Below are the transverse speed of sound and Young's modulus of 13 crystals of three elements. All values were calculated with PBE in VASP.

| crystal | transverse speed of sound (km/s) | Young's modulus (GPa) |
|---|---|---|
| YSc2F9 (P-3m1) | 3.7 | 94.0 |
| Ta2VC3 (P-3m1) | 4.2 | 501.3 |
| SrCdF4 (P4/mmm) | 2.0 | 57.4 |
| MgGeO3 (C2/m) | 4.0 | 168.2 |
| Na2CdSi (F-43m) | 2.0 | 38.7 |
| Ga3AsP2 (Imm2) | 3.3 | 116.4 |
| TaVB4 (Immm) | 5.0 | 532.8 |
| ZnCdO2 (Cmmm) | 2.0 | 65.0 |
| Zn4BeSe5 (I-4m2) | 2.5 | 78.3 |
| Li2CdCl4 (spinel) | 1.9 | 27.5 |
| Al3InP4 (P-43m) | 3.8 | 107.3 |
| ScAlO3 (R-3) | 5.0 | 248.7 |
| TaNbN2 (Pmm2) | 4.5 | 555.5 |

As a tendency, the Young's modulus increases with the transverse speed of sound, so crystals with a higher transverse speed of sound mostly show a higher Young's modulus. ScAlO3 and TaNbN2 break the pattern. The transverse speed of sound is 5.0 km/s for ScAlO3 and 4.5 km/s for TaNbN2, yet the Young's modulus of ScAlO3, 248.7 GPa, is lower than the 555.5 GPa of TaNbN2. The Young's modulus ranges from 27.5 GPa for Li2CdCl4 to 555.5 GPa for TaNbN2.